Crystals of space group P4/mmm that contain palladium: maximum atomic spin moments

For 15 crystals of space group P4/mmm that contain palladium, the maximum atomic spin moments were calculated with PBEsol using FLEUR, and the results are given below. Before these calculations, the structures were relaxed with a different method, PBE. The column for mean atomic mass follows from the formula of each crystal and does not depend on the calculations.

```
crystal     max. spin moment of an atom (μB)  mean atomic mass (u)
Ni9PdPt2                                 0.8                    85
NiPd                                     0.8                    83
V3Cd8Pd                                  2.4                    97
V3Hg8Pd                                  2.6                   155
Fe2PdIr                                  2.7                   103
Fe2Co2NiPd                               2.8                    66
Fe2CoPd                                  2.9                    69
Fe3Co2Pd                                 2.9                    65
Fe5Co4Pd                                 2.9                    62
Fe2PdRh                                  2.9                    80
Fe2PdPt                                  3.0                   103
FeCoPd2                                  3.1                    82
FeAuPd6                                  3.4                   111
Mn2ZnPd                                  3.7                    70
MnFePd6                                  3.8                    94
```

Comparing the maximum atomic spin moment with the mean atomic mass across the table reveals no clear pattern.